Here are 10 point defects in crystals that contain tin with their maximum gap near the Fermi level and outward shift of the neighbours, all calculated with r2SCAN in VASP 6.6.1.

| crystal | crystal structure | defect | max. gap near the Fermi level (eV) | mean outward shift of neighbours (Å) |
|---|---|---|---|---|
| SnSeS | Imma | Se-on-S antisite, cell of 24 atoms | 0.703 | 0.020 |
| TiPtSn | half-Heusler | Pt-on-Sn antisite, cell of 24 atoms | 0.440 | 0.052 |
| SiGeSn2O8 | C2/m | Ge-on-Sn antisite, cell of 36 atoms | 2.077 | −0.114 |
| Hf2SnS6 | – | Sn-on-S antisite (next to 2 Hf and 1 Sn), sheet, cell of 27 atoms | 0.478 | 0.150 |
| BeSnAs2 | I-42d | Be vacancy, cell of 31 atoms | 0.730 | −0.086 |
| Cu2ZnSnS4 | I-4 | Cu-on-Zn antisite, cell of 32 atoms | 0.475 | −0.043 |
| Si7Sn | P-43m | Sn-on-Si antisite (next to 4 Si), cell of 32 atoms | 0.371 | 0.177 |
| Hf2GeSnO8 | Pmmm | O vacancy (site 1 of 6), cell of 23 atoms | 2.423 | −0.141 |
| GeSnO4 | Cmmm | Ge-on-Sn antisite, cell of 24 atoms | 1.462 | −0.103 |
| Sn3N4 | Fd-3m | N vacancy, cell of 27 atoms | 0.479 | −0.003 |

I see a tendency for the maximum gap near the Fermi level to be smaller in crystals whose outward shift of the neighbours is larger. The Se-on-S antisite in SnSeS and the Cu-on-Zn antisite in Cu2ZnSnS4 go against this: the Se-on-S antisite in SnSeS has the larger outward shift of the neighbours (0.020 Å against −0.043 Å), yet its maximum gap near the Fermi level is larger, 0.703 eV against 0.475 eV. Averaged over the crystals that contain germanium, 3 in all, the outward shift of the neighbours is −0.119 Å. For the rest it is 0.038 Å.